Table of defect formation energy and maximum gap near the Fermi level for point defects in crystals that contain indium

Calculated quantities: defect formation energy and maximum gap near the Fermi level. Set: 10 point defects in crystals that contain indium. Method: PBE. Program: ABINIT.

```
crystal     crystal structure                                             defect  defect formation energy (eV)  max. gap near the Fermi level (eV)
ZnIn6GeN8                P3m1          N vacancy (site 2 of 4), cell of 31 atoms                          1.73                                0.22
In2SiGeO7                  Cm                  Cu interstitial, cell of 34 atoms                          2.86                                0.45
Sc7InN8                  Cmmm                   F interstitial, cell of 33 atoms                          1.27                                0.50
Cs2InAgBr6              Fm-3m                       Cs vacancy, cell of 29 atoms                          4.60                                0.52
AlIn2N3                Cmc2_1                   H interstitial, cell of 25 atoms                          1.41                                0.55
Sc2InN3                 P-3m1                Sc-on-In antisite, cell of 36 atoms                         −4.38                                0.62
Al3Ga2InP6               P31m                In-on-Al antisite, cell of 36 atoms                          0.87                                1.53
Al2Ga3InN6                 Cm  Al-on-Ga antisite (site 1 of 3), cell of 24 atoms                         −1.73                                1.72
Zn2Ga3InO8               R-3m                  Li interstitial, cell of 29 atoms                          0.06                                1.75
AlGaIn2O6                  R3  Ga-on-In antisite (site 1 of 2), cell of 40 atoms                         −0.50                                1.93
```

Defect formation energy and maximum gap near the Fermi level tend to move in opposite directions in this table. The Li interstitial in Zn2Ga3InO8 and the Sc-on-In antisite in Sc2InN3 deviate from this tendency. The Li interstitial in Zn2Ga3InO8 has the higher defect formation energy of the two (0.06 eV against −4.38 eV), yet its maximum gap near the Fermi level is larger than that of the Sc-on-In antisite in Sc2InN3 (1.75 eV against 0.62 eV). Of all entries, the Ga-on-In antisite in AlGaIn2O6 has the largest maximum gap near the Fermi level, 1.93 eV, and the N vacancy in ZnIn6GeN8 the smallest, 0.22 eV. Mean maximum gap near the Fermi level: 1.73 eV for the 4 crystals that contain gallium, 0.48 eV for the remaining crystals. Defect energies are for neutral defects and for atoms exchanged with the pure elements.